# Point defects in crystals that contain carbon: maximum shift of a host atom and outward shift of the neighbours

The table lists the maximum shift of a host atom and outward shift of the neighbours of 14 point defects in crystals that contain carbon, calculated with GFN1-xTB in tblite.

| crystal | crystal structure | defect | max. shift of a host atom (Å) | mean outward shift of neighbours (Å) |
|---|---|---|---|---|
| SiC3 | P-4m2 | Si-on-C antisite (next to 2 C and 2 Si), +1% biaxial strain in the (001) plane, cell of 32 atoms | 0.3 | 0.24 |
| Si4SnC5 | R3m | Sn-on-Si antisite (site 3 of 4), cell of 30 atoms | 0.2 | 0.20 |
| Si5PbC6 | Pm | C vacancy (site 1 of 6), cell of 23 atoms | 0.7 | 0.14 |
| V2C | CdI2 type | V vacancy, cell of 26 atoms | 0.1 | 0.07 |
| Si4GeSnC4 | R3m | Si vacancy (site 3 of 4), cell of 29 atoms | 2.9 | 0.00 |
| Ti5CN4 | R-3m | N-on-C antisite, cell of 40 atoms | 0.0 | 0.00 |
| Ti4CN3 | P4/mmm | C-on-N antisite (site 2 of 2), cell of 32 atoms | 0.0 | 0.00 |
| Ti8C5 | R-3m | C vacancy (site 1 of 3), cell of 25 atoms | 0.0 | -0.01 |
| Ti3CN2 | I4/mmm | C vacancy, cell of 29 atoms | 0.0 | -0.03 |
| GeC | – | C vacancy, sheet, cell of 31 atoms | 0.8 | -0.13 |
| GeC7 | P-43m | C-on-Ge antisite, cell of 64 atoms | 0.3 | -0.25 |
| GeC3 | P-4m2 | Ge vacancy, cell of 31 atoms | 0.5 | -0.28 |
| TiSi4C5 | Cm | C-on-Si antisite (site 4 of 4), cell of 30 atoms | 0.3 | -0.29 |
| SiC | Cmmm | C-on-Si antisite, cell of 28 atoms | 0.3 | -0.29 |

Splitting the table into the 4 crystals that contain germanium and the rest gives mean outward shifts of the neighbours of -0.17 Å and 0.00 Å. No systematic dependence of the maximum shift of a host atom on the outward shift of the neighbours is apparent.